**Crystals of space group R-3m compared by density and volume per atom**

For 16 crystals of space group R-3m we have calculated the density and volume per atom with LDA, using VASP, and the results are collected in the following table. We should add that the mean atomic mass does not come from the calculations, since it is fixed by the chemical formula alone.

| crystal | mean atomic mass (u) | density (g/cm³) | volume per atom (Å³) |
|---|---|---|---|
| NaAu2 | 139.0 | 13.4 | 17.24 |
| MnO | 35.5 | 6.0 | 9.89 |
| Hg | 200.6 | 14.5 | 22.96 |
| Y2C | 63.3 | 4.9 | 21.62 |
| Mg2NCl | 24.5 | 3.1 | 13.26 |
| CuAu | 130.3 | 15.3 | 14.16 |
| Hf3N2 | 112.7 | 14.1 | 13.27 |
| CoO | 37.5 | 7.5 | 8.31 |
| TlSbO2 | 89.5 | 9.1 | 16.35 |
| SrC2 | 37.2 | 4.0 | 15.34 |
| SnO2 | 50.2 | 6.9 | 12.07 |
| GeSb2Te4 | 118.1 | 6.9 | 28.33 |
| Ti2HC | 27.2 | 4.8 | 9.48 |
| NiO2 | 30.2 | 4.9 | 10.19 |
| NaReS2 | 68.3 | 6.9 | 16.46 |
| In3Cu | 102.0 | 8.3 | 20.31 |

In the table, GeSb2Te4 has the largest volume per atom and CoO the smallest, with values of 28.33 Å³ and 8.31 Å³ respectively. We can see a general tendency here: where the volume per atom is larger, the mean atomic mass is mostly higher as well. Y2C is one case that doesn't fit. Its volume per atom of 21.62 Å³ is larger than the 14.16 Å³ of CuAu. Its mean atomic mass of 63.3 u is lower than the 130.3 u of CuAu. For the 5 crystals that contain oxygen, the mean volume per atom is 11.36 Å³, and for all the others it is 17.49 Å³. The crystals Mg2NCl and Hf3N2 have nearly the same volume per atom, 13.26 Å³ and 13.27 Å³, yet their mean atomic mass differs clearly, at 24.5 u for Mg2NCl and 112.7 u for Hf3N2.